Data for crystals that contain lithium: calculated density and net spin moment per atom

This table collects calculated density and net spin moment per atom for 8 crystals that contain lithium. The method throughout is PBEsol, and the program is Quantum ESPRESSO.

```
crystal            density (g/cm³)  net moment per atom (μB)
LiMn4O8 (R-3m)                 4.3                      0.85
LiFeF3 (P2_13)                 3.7                      0.80
LiMgMn3ZnO8 (R3m)              4.7                      0.57
Li3VTe4 (Pm-3m)                4.7                      0.52
Li2FeP2S6 (P312)               2.7                      0.36
LiIrF6 (R-3)                   5.0                      0.25
Li4Fe3CoS8 (R-3m)              3.8                      0.19
LiCu2F6 (P321)                 4.4                      0.09
```

- Among these crystals the density is highest for LiIrF6 and lowest for Li2FeP2S6, with values of 5.0 g/cm³ and 2.7 g/cm³.
- In this table the net spin moment per atom and the density show no clear relation to each other.
- A mean density of 3.4 g/cm³ is found for the 3 crystals that contain iron, against 4.6 g/cm³ for all other crystals in the table.